We calculated the formation energy, volume per atom, effective electron mass and density of 13 crystals that contain lanthanum with r2SCAN. The calculations were run in VASP 6.6.1. The results are in the table.

| crystal | formation energy (eV/atom) | volume per atom (Å³) | electron mass (mₑ) | density (g/cm³) |
|---|---|---|---|---|
| LaY3Zr4O14 (R-3m) | -3.8456 | 13.46 | 0.78 | 5.58 |
| La3YO6 (Pm) | -3.7723 | 15.69 | 1.29 | 6.37 |
| LaYAl2O6 (P2_1/c) | -3.4280 | 13.24 | 0.51 | 4.74 |
| LaScTaNbO8 (I-4) | -3.4152 | 12.51 | 2.64 | 6.48 |
| La3Al4BiO12 (Im-3m) | -3.3277 | 10.78 | 1.18 | 7.13 |
| La2SiGeO7 (Cm) | -3.1450 | 15.25 | 0.54 | 4.86 |
| La2TiFeO6 (Amm2) | -3.0260 | 19.58 | 0.85 | 4.05 |
| LaGaO3 (cubic perovskite) | -2.9712 | 11.70 | 0.60 | 7.28 |
| LaSeO (Cmce) | -2.8839 | 20.96 | 0.49 | 6.18 |
| LaMgAlO4 (I4mm) | -2.7363 | 11.99 | 0.38 | 5.03 |
| Ca2LaRuO6 (C2/m) | -2.6468 | 13.93 | 1.06 | 4.96 |
| LaScB2S6 (R-3) | -1.3607 | 22.04 | 1.06 | 3.00 |
| LaTlTe2 (R-3m) | -1.3597 | 38.31 | 0.78 | 6.49 |

In this table, the formation energy and the effective electron mass do not seem to be related. In the table, the effective electron mass ranges from 0.38 mₑ for LaMgAlO4 to 2.64 mₑ for LaScTaNbO8. So LaScTaNbO8 has the largest effective electron mass and LaMgAlO4 the smallest effective electron mass. For formation energy, LaYAl2O6 and LaScTaNbO8 are almost equal (-3.4280 eV/atom and -3.4152 eV/atom). For effective electron mass, they are clearly apart (0.51 mₑ and 2.64 mₑ).